# Crystals that contain germanium and their calculated density, mean nearest-neighbour distance and minimum direct gap

The table below lists the density, mean nearest-neighbour distance and minimum direct gap of 13 crystals that contain germanium, as calculated with LDA in VASP 6.6.1. No calculation is needed for the mean atomic mass, since it follows from the formula alone.

```json
[
  {"crystal": "HfTiGe2O6", "structure": "Fm-3m", "density (g/cm³)": 6.463, "mean nearest-neighbour distance (Å)": 2.0884, "mean atomic mass (u)": 46.76, "minimum direct gap (eV)": 1.78},
  {"crystal": "GeBi4Te7", "structure": "P-3m1", "density (g/cm³)": 7.906, "mean nearest-neighbour distance (Å)": 3.0430, "mean atomic mass (u)": 150.15, "minimum direct gap (eV)": 0.26},
  {"crystal": "MgGeN2", "structure": "Pna2_1", "density (g/cm³)": 4.509, "mean nearest-neighbour distance (Å)": 1.8993, "mean atomic mass (u)": 31.24, "minimum direct gap (eV)": 2.97},
  {"crystal": "SiGe7", "structure": "P-43m", "density (g/cm³)": 5.013, "mean nearest-neighbour distance (Å)": 2.4204, "mean atomic mass (u)": 67.06, "minimum direct gap (eV)": 0.35},
  {"crystal": "Si3Ge", "structure": "Imm2", "density (g/cm³)": 3.207, "mean nearest-neighbour distance (Å)": 2.3505, "mean atomic mass (u)": 39.22, "minimum direct gap (eV)": 0.50},
  {"crystal": "GeO2", "structure": "I4_1/amd", "density (g/cm³)": 5.645, "mean nearest-neighbour distance (Å)": 1.8700, "mean atomic mass (u)": 34.88, "minimum direct gap (eV)": 3.22},
  {"crystal": "Y2Ge2O5", "structure": "P-3m1", "density (g/cm³)": 5.280, "mean nearest-neighbour distance (Å)": 2.2608, "mean atomic mass (u)": 44.79, "minimum direct gap (eV)": 0.79},
  {"crystal": "Si3Ge4Sn", "structure": "Pmm2", "density (g/cm³)": 4.524, "mean nearest-neighbour distance (Å)": 2.4172, "mean atomic mass (u)": 61.69, "minimum direct gap (eV)": 0.25},
  {"crystal": "SiGe", "structure": "P6_3/mmc", "density (g/cm³)": 3.970, "mean nearest-neighbour distance (Å)": 2.3606, "mean atomic mass (u)": 50.36, "minimum direct gap (eV)": 0.64},
  {"crystal": "Si2GeN4", "structure": "I-42d", "density (g/cm³)": 4.352, "mean nearest-neighbour distance (Å)": 1.7524, "mean atomic mass (u)": 26.40, "minimum direct gap (eV)": 3.44},
  {"crystal": "GeC", "structure": "R-3m", "density (g/cm³)": 5.852, "mean nearest-neighbour distance (Å)": 1.7665, "mean atomic mass (u)": 42.32, "minimum direct gap (eV)": 1.83},
  {"crystal": "Ge2SiN4", "structure": "Pm", "density (g/cm³)": 4.727, "mean nearest-neighbour distance (Å)": 1.7748, "mean atomic mass (u)": 32.77, "minimum direct gap (eV)": 3.14},
  {"crystal": "Hf2GeN4", "structure": "I-42d", "density (g/cm³)": 9.380, "mean nearest-neighbour distance (Å)": 1.9217, "mean atomic mass (u)": 69.38, "minimum direct gap (eV)": 1.45}
]
```

Among all entries, Si2GeN4 shows the largest minimum direct gap and Si3Ge4Sn the smallest minimum direct gap, with values of 3.44 eV and 0.25 eV respectively. Across the table, crystals with a larger mean nearest-neighbour distance mostly have a smaller minimum direct gap, although the link is not strict. The comparison between GeO2 and GeC departs from this pattern, since GeO2 has the larger mean nearest-neighbour distance, 1.8700 Å against 1.7665 Å, while its minimum direct gap is larger, 3.22 eV against 1.83 eV. For GeC and Ge2SiN4, the mean nearest-neighbour distance is almost equal, at 1.7665 Å and 1.7748 Å, whereas the minimum direct gap is clearly different, at 1.83 eV and 3.14 eV. A mean minimum direct gap of 2.75 eV is found for the 4 crystals that contain nitrogen, and one of 1.07 eV for the remaining crystals.